**Films with (11-20) faces: work function, density of states near the Fermi level and surface energy**

Below, 10 films with (11-20) faces are compared by their work function, density of states near the Fermi level and surface energy. Every entry is a calculated result, obtained with PBE in GPAW 26.7.0.

| crystal | crystal structure | film | work function (eV) | DOS within 0.2 eV of the Fermi level (states/eV per atom) | surface energy (J/m²) |
|---|---|---|---|---|---|
| Si3SnC2(11-20) | P3m1 | 3.5 Å | 4.36 | 0.415 | 0.551 |
| SiGe2Pb(11-20) | R3m | 10.6 Å | 4.54 | 0.336 | 0.588 |
| TaNb3N4(11-20) | P-6m2 | 6.0 Å | 3.86 | 0.640 | 2.502 |
| CuPt(11-20) | WC type | 6.8 Å | 4.72 | 0.760 | 1.753 |
| VNiF(11-20) | R3m | 3.9 Å | 4.10 | 1.304 | 1.274 |
| ZnCuSe2(11-20) | R3m | 7.9 Å | 5.56 | 0.601 | 0.355 |
| Ge2PbC(11-20) | P-6m2 | 5.9 Å | 4.06 | 0.379 | 0.464 |
| MnCdTe2(11-20) | P-3m1 | 6.4 Å | 4.80 | 0.311 | 0.375 |
| IrTe2(11-20) | CdI2 type | 9.8 Å | 4.84 | 0.519 | 0.809 |
| BaPtSb(11-20) | P-6m2 | 11.5 Å | 3.52 | 0.676 | 0.680 |

The density of states near the Fermi level ranges from 0.311 states/eV per atom for MnCdTe2(11-20) to 1.304 states/eV per atom for VNiF(11-20). A higher surface energy usually goes together with a higher density of states near the Fermi level in this table. SiGe2Pb(11-20) and ZnCuSe2(11-20) run against this tendency. SiGe2Pb(11-20) has the higher surface energy (0.588 J/m² against 0.355 J/m²), yet its density of states near the Fermi level is lower (0.336 states/eV per atom against 0.601 states/eV per atom).